**Calculated ionisation energy and band gap for films that contain lithium**

Each row of the table is one of 9 films that contain lithium. The columns hold ionisation energy and band gap. These were obtained from calculations with HSE06@PBE in GPAW. The structures used here come from a prior relaxation with PBE.

| crystal | crystal structure | film | ionisation energy (eV) | band gap (eV) |
|---|---|---|---|---|
| Ca4LiGaAs4(010) | Cm | 6.4 Å | 4.0 | 0.95 |
| Li3P(11-20) | P6_3/mmc | 6.3 Å | 4.5 | 1.64 |
| Li2O(111) | antifluorite | 16.0 Å | 5.2 | 4.32 |
| LiInO2(001) | I4_1/amd | 7.1 Å | 6.6 | 2.31 |
| CsLiBr2(100) | P4/nmm | 13.1 Å | 6.8 | 5.29 |
| Li2CO3(001) | C2/c | 11.5 Å | 7.5 | 6.81 |
| LiAgF2(110) | I-42d | 9.2 Å | 7.8 | 3.58 |
| LiGeBO4(100) | I-4 | 11.4 Å | 8.6 | 5.19 |
| NaLiCl2O8(010) | Amm2 | 10.2 Å | 9.0 | 7.39 |

As a rule, the ionisation energy is higher in crystals whose band gap is larger. Compare CsLiBr2(100) with LiAgF2(110). The band gap is 5.29 eV for CsLiBr2(100) and 3.58 eV for LiAgF2(110), so it is larger for CsLiBr2(100). The ionisation energy is 6.8 eV for CsLiBr2(100) and 7.8 eV for LiAgF2(110), which is lower for CsLiBr2(100). A further exception concerns Li2CO3(001) and LiGeBO4(100). Of the two, Li2CO3(001) has the larger band gap: 6.81 eV compared with 5.19 eV. Yet the ionisation energy of Li2CO3(001) is lower than that of LiGeBO4(100): 7.5 eV compared with 8.6 eV. The mean ionisation energy is 7.4 eV for the 5 crystals that contain oxygen and 5.8 eV for all others.